### Lattice parameter b, mean nearest-neighbour distance and density in crystals of space group P2/m that contain sulfur

Calculated with PBE in GPAW: lattice parameter b, mean nearest-neighbour distance and density of 10 crystals of space group P2/m that contain sulfur. The mean atomic mass is not a calculated result. It follows from the formula.

| crystal | b (Å) | mean nearest-neighbour distance (Å) | mean atomic mass (u) | density (g/cm³) |
|---|---|---|---|---|
| MgSnPb4S6 | 4.1329 | 2.841 | 97 | 6.41 |
| Na2LiSc3S6 | 3.8019 | 2.554 | 32 | 2.83 |
| GaHgS2Cl | 3.5588 | 2.530 | 74 | 4.90 |
| ZrCrAgS4 | 3.6094 | 2.492 | 54 | 4.35 |
| NaNbCrS4 | 3.4549 | 2.481 | 42 | 3.41 |
| NaCrWS4 | 3.3851 | 2.460 | 55 | 4.60 |
| Ta2NbWS8 | 3.3113 | 2.423 | 75 | 6.37 |
| ZnGaS2Cl | 3.5244 | 2.410 | 47 | 3.66 |
| CrAgWS4 | 3.3282 | 2.382 | 67 | 5.46 |
| CrCuWS4 | 3.3325 | 2.293 | 61 | 5.23 |

Mostly, the lattice parameter b is larger in crystals whose mean nearest-neighbour distance is larger. NaCrWS4 and ZnGaS2Cl go against this. NaCrWS4 has the larger mean nearest-neighbour distance (2.460 Å against 2.410 Å), yet its lattice parameter b is smaller: 3.3851 Å against 3.5244 Å. Of the crystals listed, 4 contain tungsten. For them the lattice parameter b averages 3.3393 Å. The remaining crystals average 3.6804 Å. The lattice parameter b ranges from 3.3113 Å for Ta2NbWS8 to 4.1329 Å for MgSnPb4S6.